The table lists band gap, density and formation energy for 11 crystals of three elements, calculated with PBE+D3(BJ) in the unnamed plane-wave code.

```
crystal,structure,band gap (eV),density (g/cm³),formation energy (eV/atom)
MgCdI4,C2/m,2.24,5.158,-1.1208
ZrSn3O8,I-42m,1.82,6.857,-2.0574
Au2BrCl,I4_1md,1.60,8.031,-0.1823
MgGeO3,P4mm,1.35,4.215,-1.9086
MoSeS,R3m,0.67,6.253,-0.8454
Bi3SbTe6,C2/m,0.18,7.599,-0.2054
InBiTe3,C2/m,0.00,7.320,-0.2240
InB5P6,Amm2,0.00,2.913,0.2900
GeSeS,P3m1,0.00,4.883,-0.2380
NbSn3Se8,P-6m2,0.00,6.395,-0.2920
AlB2Sb3,P-6m2,0.00,5.242,0.5526
```

The density ranges from 2.913 g/cm³ for InB5P6 to 8.031 g/cm³ for Au2BrCl. No clear relation between band gap and density is seen in this table.